## Table of band gap, Poisson's ratio and lattice parameter a for crystals of space group R-3m that contain selenium

Calculations with LDA in SIESTA supplied the band gap, Poisson's ratio and lattice parameter a shown below for 7 crystals of space group R-3m that contain selenium. The mean atomic mass is not a calculated result but follows directly from the formula.

```json
[
  {"crystal": "SrPbSe2", "mean atomic mass (u)": 113.2, "band gap (eV)": 1.4, "Poisson's ratio": 0.267, "a (Å)": 4.33},
  {"crystal": "CaPbSe2", "mean atomic mass (u)": 101.3, "band gap (eV)": 1.4, "Poisson's ratio": 0.262, "a (Å)": 4.20},
  {"crystal": "MgPbSe2", "mean atomic mass (u)": 97.4, "band gap (eV)": 0.7, "Poisson's ratio": 0.273, "a (Å)": 4.06},
  {"crystal": "CdPbSe2", "mean atomic mass (u)": 119.4, "band gap (eV)": 0.3, "Poisson's ratio": 0.313, "a (Å)": 4.13},
  {"crystal": "Sb2Se3", "mean atomic mass (u)": 96.1, "band gap (eV)": 0.0, "Poisson's ratio": 0.249, "a (Å)": 4.05},
  {"crystal": "Sc2Te2Se", "mean atomic mass (u)": 84.8, "band gap (eV)": 0.0, "Poisson's ratio": 0.222, "a (Å)": 3.90},
  {"crystal": "Ge2SeS", "mean atomic mass (u)": 64.1, "band gap (eV)": 0.0, "Poisson's ratio": 0.208, "a (Å)": 3.87}
]
```

A higher mean atomic mass generally goes with a higher Poisson's ratio in this table, with some exceptions. Compared with MgPbSe2, SrPbSe2 has the higher mean atomic mass (113.2 u against 97.4 u) and yet the lower Poisson's ratio (0.267 against 0.273). In this table the highest Poisson's ratio belongs to CdPbSe2 (0.313) and the lowest to Ge2SeS (0.208).